We compute the change in volume per atom, maximum gap near the Fermi level and distance to the site's neighbours of 11 point defects in crystals that contain bismuth with r2SCAN+D3(BJ), using VASP, and collect the results in the table.

```
crystal	crystal structure	defect	change in volume (%)	max. gap near the Fermi level (eV)	mean distance to neighbours (Å)
BiS2	C2/m	Sb-doped, cell of 36 atoms	-0.1	1.3	2.71
BiBr3	C2/m	Pb-doped, cell of 32 atoms	-0.4	2.6	2.88
BiSBr	Pnma	Cl-doped, cell of 24 atoms	-0.7	2.3	2.90
Bi4As2Se3	P-3m1	Si-doped, cell of 36 atoms	-1.4	0.5	2.91
Bi2S3	R-3m	8.33% Sb	0.8	0.5	2.99
BiSbTe3	P3m1	11.1% As	-5.3	0.2	3.00
BiSCl	Pnma	25% Sb	6.0	1.1	3.01
BiSb3Te6	R3m	Cl-doped, cell of 30 atoms	-0.3	0.3	3.04
Bi3SbTe3Se3	Cm	Pb-doped, cell of 30 atoms	-0.8	0.4	3.13
Bi5SbTe5Se4	P3m1	8.33% I	2.0	0.4	3.22
Bi2TeI	R-3m	25% Pb, −1.6% biaxial strain in the (0001) plane	-3.4	0.4	3.24
```

Crystals with a larger distance to the site's neighbours mostly have a smaller maximum gap near the Fermi level. An exception is Pb-doped Bi3SbTe3Se3, whose distance to the site's neighbours of 3.13 Å is larger than that of BiSbTe3 with 11.1% As (3.00 Å), while its maximum gap near the Fermi level, 0.4 eV, is larger than that of BiSbTe3 with 11.1% As, 0.2 eV. A similar exception appears for Bi5SbTe5Se4 with 8.33% I and Cl-doped BiSb3Te6: the distance to the site's neighbours of Bi5SbTe5Se4 with 8.33% I is larger than that of Cl-doped BiSb3Te6 (3.22 Å against 3.04 Å), but the maximum gap near the Fermi level of Bi5SbTe5Se4 with 8.33% I is larger (0.4 eV against 0.3 eV). The distance to the site's neighbours barely separates Cl-doped BiSBr (2.90 Å) from Si-doped Bi4As2Se3 (2.91 Å), yet their maximum gap near the Fermi level differs clearly, at 2.3 eV and 0.5 eV. For the 5 crystals that contain tellurium, the mean maximum gap near the Fermi level is 0.3 eV, while the remaining crystals average 1.4 eV.